For 12 crystals that contain cadmium, the band gap, formation energy and mean nearest-neighbour distance come from calculations with LDA in GPAW. The table collects them. Unlike the other columns, the mean atomic mass was not calculated. It is taken from the formula.

| crystal | band gap (eV) | mean atomic mass (u) | formation energy (eV/atom) | mean nearest-neighbour distance (Å) |
|---|---|---|---|---|
| ZnCdO2 (P-4m2) | 0.000 | 52.45 | -1.419 | 2.0228 |
| ZnCd2Te2S (I-4m2) | 0.577 | 96.24 | -0.460 | 2.5562 |
| BeCdSeS (P3m1) | 1.817 | 58.11 | -0.722 | 2.2128 |
| CdSiBi2 (P-4m2) | 0.000 | 139.61 | 0.276 | 2.9121 |
| Al2CdSe4 (I-4) | 2.029 | 68.89 | -0.780 | 2.4185 |
| CdCu2SnS4 (I-42m) | 0.000 | 60.81 | -0.518 | 2.3080 |
| SrCd3O4 (Pm-3m) | 0.000 | 61.11 | -1.666 | 2.3718 |
| Mg4ZnCdO6 (P-3m1) | 2.407 | 30.92 | -2.485 | 2.1063 |
| MgCdS2 (I-42d) | 2.083 | 50.21 | -1.105 | 2.4366 |
| SrGa2Cd2 (I4/mmm) | 0.000 | 90.38 | -0.406 | 2.7348 |
| Zn2Cd2SeS3 (P3m1) | 1.117 | 66.34 | -0.724 | 2.3550 |
| Cd3SiTe (Pmmm) | 0.000 | 98.58 | 0.172 | 2.7345 |

CdSiBi2 has the largest mean nearest-neighbour distance in the table, 2.9121 Å. ZnCdO2 has the smallest, 2.0228 Å. In general, a higher mean atomic mass goes with a larger mean nearest-neighbour distance. An exception to the trend: CdCu2SnS4 has a higher mean atomic mass than MgCdS2 (60.81 u against 50.21 u), but a smaller mean nearest-neighbour distance (2.3080 Å against 2.4366 Å).

Measured band gaps are usually larger than those calculated with LDA.